Volume per atom and bulk modulus of crystals that contain boron

Calculated volume per atom and bulk modulus for 8 crystals that contain boron follow. Method: PBE+D3(BJ), program: unnamed code.

| crystal | volume per atom (Å³) | bulk modulus (GPa) |
|---|---|---|
| AlB5As6 (P-6m2) | 19.032 | 57.4 |
| GaBAsN (P-6m2) | 15.766 | 73.1 |
| AlBSbN (P-6m2) | 16.134 | 74.1 |
| AlBAsN (P-6m2) | 14.921 | 79.0 |
| Al4B4As3PN4 (P-6m2) | 14.697 | 80.1 |
| Al4B4AsP3N4 (P-6m2) | 14.277 | 82.7 |
| AlBPN (P-6m2) | 14.082 | 84.0 |
| BP (R-3m) | 11.495 | 168.5 |

Volume per atom is largest for AlB5As6, at 19.032 Å³, and smallest for BP, at 11.495 Å³. Volume per atom and bulk modulus tend to move in opposite directions: where volume per atom is larger, bulk modulus is usually lower. An exception: AlBSbN has a larger volume per atom than GaBAsN (16.134 Å³, 15.766 Å³), while its bulk modulus of 74.1 GPa is higher than the 73.1 GPa of GaBAsN. For the 4 crystals that contain phosphorus, the mean volume per atom comes to 13.638 Å³. The other crystals give 16.463 Å³.